Formation energy and band gap for a set of crystals that contain calcium

For 9 crystals that contain calcium, we calculated the formation energy and band gap with SCAN+rVV10, using VASP. The results are collected in the table below.

```
crystal             formation energy (eV/atom)  band gap (eV)
CaSn2PbO6 (P4/mmm)                     −1.9941           2.43
SrCaSn2O6 (P4/mmm)                     −2.4706           2.35
Ca2MgAsN (P4/mmm)                      −1.1768           0.00
BaCaSn2O6 (P4/mmm)                     −2.4834           2.05
SrCaTiPtO6 (I-4)                       −2.7166           1.40
Ca2TiPtO6 (I4/m)                       −2.7088           1.40
Ca2MgPN (P4/mmm)                       −1.1424           0.00
Ba4CaO5 (I4/m)                         −2.9187           2.48
Ca2MgSbN (P4/mmm)                      −1.1085           0.00
```

In most cases, the crystal with the larger band gap has the lower formation energy. Compare CaSn2PbO6 and SrCaTiPtO6: CaSn2PbO6 has a larger band gap, 2.43 eV against 1.40 eV, and still its formation energy of −1.9941 eV/atom is higher than the −2.7166 eV/atom of SrCaTiPtO6. If we take only the 6 crystals that contain oxygen, the mean band gap is 2.02 eV, compared with 0.00 eV for the remaining ones.